Using PBE in Quantum ESPRESSO, the volume per atom and band gap were calculated for 15 crystals that contain lithium, and these values make up the table below. While the other values come from the calculations, the mean atomic mass is fixed by the formula of each crystal.

| crystal | structure | mean atomic mass (u) | volume per atom (Å³) | band gap (eV) |
|---|---|---|---|---|
| LiCu2P2 | I4/mmm | 39.2 | 14.465 | 0.0 |
| Li3In2 | R-3m | 50.1 | 19.201 | 0.0 |
| LiTiS2 | R-3m | 29.7 | 16.075 | 0.0 |
| Li2Pd | P6/mmm | 40.1 | 14.089 | 0.0 |
| CaLiTiH6 | F-43m | 11.2 | 11.544 | 0.0 |
| Li4CoCuO4 | P2/m | 21.4 | 9.539 | 0.0 |
| LiMnAsO4 | Pnma | 28.7 | 12.079 | 0.8 |
| LiAgF2 | P6_3/mmc | 38.2 | 11.520 | 1.7 |
| LiMnPO4 | Fdd2 | 22.4 | 11.054 | 1.9 |
| Li2NbVO6 | R3 | 25.4 | 10.342 | 2.6 |
| LiNbWO6 | R3 | 42.2 | 12.124 | 2.9 |
| LiI3O8 | P-4 | 43.0 | 15.597 | 3.0 |
| KLiICl | R3m | 52.1 | 30.013 | 3.7 |
| LiBr | zinc blende | 43.4 | 25.636 | 4.9 |
| Cs2LiInF6 | Fm-3m | 50.2 | 17.321 | 5.2 |

In most cases, the crystals with a larger volume per atom are also the ones whose mean atomic mass is higher, so the two properties tend to rise together. When LiTiS2 and LiNbWO6 are compared, the tendency is reversed: LiTiS2 has the larger volume per atom, 16.075 Å³ against 12.124 Å³, yet its mean atomic mass is lower, 29.7 u against 42.2 u.

Since PBE usually gives slightly larger volumes than measured, the densities obtained with it tend to be slightly too low.